For 8 crystals that contain zirconium, I calculated mean nearest-neighbour distance and formation energy with PBEsol in the unnamed code, and the table collects them.

| crystal | mean nearest-neighbour distance (Å) | formation energy (eV/atom) |
|---|---|---|
| ZrCu (R-3m) | 2.8056 | 0.188 |
| Lu3ZrP4 (Pm-3m) | 2.6891 | -1.580 |
| ZrTiSi2 (Pmc2_1) | 2.5280 | -0.900 |
| Zr3Ta2MoC6 (P3m1) | 2.2440 | -0.709 |
| Zr3VN4 (Cmmm) | 2.2069 | -1.672 |
| CaZr2PbO6 (I-42m) | 2.1745 | -2.920 |
| ZrSi2SnC2 (Imm2) | 2.0753 | 0.141 |
| ZrHf2SnH8 (R-3m) | 2.0210 | -0.318 |

No clear trend links mean nearest-neighbour distance to formation energy in this set. ZrCu has the highest formation energy here (0.188 eV/atom), and CaZr2PbO6 the lowest (-2.920 eV/atom).